Using r2SCAN in the unnamed code, we calculated the maximum gap near the Fermi level and substitution energy of 9 point defects in crystals that contain sulfur, and the results are listed below.

| crystal | crystal structure | defect | max. gap near the Fermi level (eV) | substitution energy (eV) |
|---|---|---|---|---|
| ScTlS2 | P6_3/mmc | Ca-doped, cell of 32 atoms | 1.20 | -1.9 |
| CuInS2 | I-42d | Li-doped, cell of 32 atoms | 0.51 | -1.9 |
| ZnS | P6_3mc | Ca-doped, cell of 32 atoms | 2.65 | -1.5 |
| GaCuHg2S4 | I-4 | Al-doped, cell of 32 atoms | 0.30 | -1.2 |
| BeCd3S4 | P-43m | Se-doped, cell of 32 atoms | 2.06 | 0.3 |
| NaCrS2 | R-3m | Br-doped, cell of 28 atoms | 1.36 | 0.8 |
| Bi2S3 | – | Sb-doped, sheet, cell of 30 atoms | 0.89 | 1.8 |
| Cd6Se5S | R3 | Au-doped, cell of 24 atoms | 0.62 | 2.5 |
| Rb2MnS2 | Ibam | Bi-doped, cell of 30 atoms | 0.89 | 3.0 |

No clear pattern connects maximum gap near the Fermi level with substitution energy across the table.

The defects here carry no charge. Energies are given for atoms exchanged with the pure elements.